Using rVV10 in the unnamed code, we calculate the defect formation energy and maximum shift of a host atom for each of 15 point defects in crystals that contain selenium. The table shows the values.

| crystal | crystal structure | defect | defect formation energy (eV) | max. shift of a host atom (Å) |
|---|---|---|---|---|
| TaMoSe4 | Cm | Mo vacancy, cell of 35 atoms | 3.5 | 0.5 |
| W4Te7Se | Cm | Se-on-Te antisite (site 3 of 7), cell of 24 atoms | −0.6 | 0.1 |
| Ta2Sn3Se10 | C2/m | Se vacancy (site 2 of 5), cell of 29 atoms | 1.8 | 0.4 |
| PdPt5Se12 | C2/m | Pt vacancy (site 2 of 3), cell of 35 atoms | 2.7 | 0.6 |
| Bi4Te3Se3 | R3m | Se-on-Bi antisite (site 1 of 4), cell of 30 atoms | 1.9 | 0.3 |
| Zr3WSe6S2 | P3m1 | Se vacancy (site 6 of 6), cell of 35 atoms | 2.5 | 1.5 |
| PdPtSe4 | P2/m | H interstitial, cell of 25 atoms | 0.7 | 0.4 |
| PdSeS | P2_1/c | H interstitial, cell of 25 atoms | 0.6 | 0.2 |
| Ge3SnSe3S | Pm | Sn-on-Se antisite (next to 3 Ge), cell of 32 atoms | 2.0 | 0.3 |
| TeSe | P2 | Se-on-Te antisite (next to 1 Se and 1 Te), cell of 24 atoms | 0.0 | 0.1 |
| GeSe | Pnma | Ge interstitial, cell of 33 atoms | 2.4 | 0.6 |
| Zr2Hf3Se7S3 | P3m1 | Zr vacancy (site 1 of 2), cell of 59 atoms | 5.6 | 0.9 |
| Ge3SnSe2S2 | Pm | Sn vacancy, cell of 31 atoms | 2.1 | 0.4 |
| P8TeSe3 | P3m1 | Se-on-P antisite (site 3 of 8), cell of 48 atoms | 0.2 | 0.8 |
| GaIn3Se3S | P3m1 | In vacancy (next to 1 In and 3 Se), cell of 31 atoms | 2.6 | 1.2 |

As a tendency, the table pairs a larger maximum shift of a host atom with a higher defect formation energy. The Se-on-P antisite in P8TeSe3 and the Sn-on-Se antisite in Ge3SnSe3S go against this tendency: the Se-on-P antisite in P8TeSe3 has the larger maximum shift of a host atom (0.8 Å against 0.3 Å), yet its defect formation energy is lower, 0.2 eV against 2.0 eV. The defect formation energy ranges from −0.6 eV for the Se-on-Te antisite in W4Te7Se to 5.6 eV for the Zr vacancy in Zr2Hf3Se7S3. Each defect is neutral, and its energy counts atoms exchanged with the pure elements.